Below are 8 crystals that contain cadmium. For each, density, effective electron mass and effective hole mass were computed with PBE in Quantum ESPRESSO.

\begin{tabular}{lrrr}
\hline
crystal & density (g/cm³) & electron mass (mₑ) & hole mass (mₑ) \\
\hline
CdPb3F8 (Pm-3m) & 7.304 & 1.6 & 2.44 \\
ZrCdO3 (R32) & 6.090 & 0.4 & 1.54 \\
TiCd2GeO6 (R3) & 6.078 & 0.3 & 1.28 \\
Cd3Sn2PbS6 (Pm) & 5.732 & 0.4 & 0.56 \\
Mg2ZnCdO4 (R3m) & 5.613 & 0.2 & 1.16 \\
MgZnCd2Se2S2 (Fmm2) & 4.361 & 0.1 & 0.33 \\
ZnBeCdS3 (P3m1) & 3.916 & 0.2 & 0.51 \\
MgZnCd2S4 (I-4) & 3.873 & 0.2 & 0.42 \\
\hline
\end{tabular}

Where the effective hole mass is larger, the density is mostly higher too. Compare Mg2ZnCdO4 with Cd3Sn2PbS6. The effective hole mass is 1.16 mₑ for Mg2ZnCdO4 and 0.56 mₑ for Cd3Sn2PbS6. The density is 5.613 g/cm³ and 5.732 g/cm³. So Mg2ZnCdO4 has the larger effective hole mass and yet the lower density. The 4 crystals that contain zinc have a mean density of 4.441 g/cm³. The others average 6.301 g/cm³.